Summary of maximum zone-centre phonon frequency without LO shift, density of states near the Fermi level and lattice parameter a for crystals of space group P-6m2 that contain selenium

Listed are 10 crystals of space group P-6m2 that contain selenium with their maximum zone-centre phonon frequency without LO shift, density of states near the Fermi level and lattice parameter a, as calculated by PBE+D3(BJ) in VASP.

<table>
<tr><th>crystal</th><th>max. phonon at Γ, no LO shift (cm⁻¹)</th><th>DOS within 0.2 eV of the Fermi level (states/eV per atom)</th><th>a (Å)</th></tr>
<tr><td>VSbSe4</td><td>308</td><td>0.42</td><td>3.469</td></tr>
<tr><td>TaMoSe4</td><td>335</td><td>0.43</td><td>3.364</td></tr>
<tr><td>TaMoSe2S2</td><td>391</td><td>0.45</td><td>3.289</td></tr>
<tr><td>PtSeS</td><td>293</td><td>0.58</td><td>3.484</td></tr>
<tr><td>TaWSe2S2</td><td>408</td><td>0.44</td><td>3.290</td></tr>
<tr><td>NbTeSe</td><td>291</td><td>1.07</td><td>3.495</td></tr>
<tr><td>YNbSe4</td><td>257</td><td>1.14</td><td>3.563</td></tr>
<tr><td>LuNbSe4</td><td>265</td><td>1.07</td><td>3.528</td></tr>
<tr><td>NbWSe4</td><td>315</td><td>0.45</td><td>3.361</td></tr>
<tr><td>ScNbSe4</td><td>280</td><td>1.04</td><td>3.462</td></tr>
</table>

At the ends of the range of the lattice parameter a stand YNbSe4 (3.563 Å) and TaMoSe2S2 (3.289 Å). A larger lattice parameter a mostly goes with a lower maximum zone-centre phonon frequency without LO shift. The tendency does not hold for PtSeS compared with ScNbSe4. With lattice parameter a values of 3.484 Å and 3.462 Å, their maximum zone-centre phonon frequencies without LO shift are 293 cm⁻¹ and 280 cm⁻¹, so the maximum zone-centre phonon frequency without LO shift of PtSeS is higher. If the table is divided, the 3 crystals that contain tantalum give a mean lattice parameter a of 3.314 Å, and the others give 3.480 Å.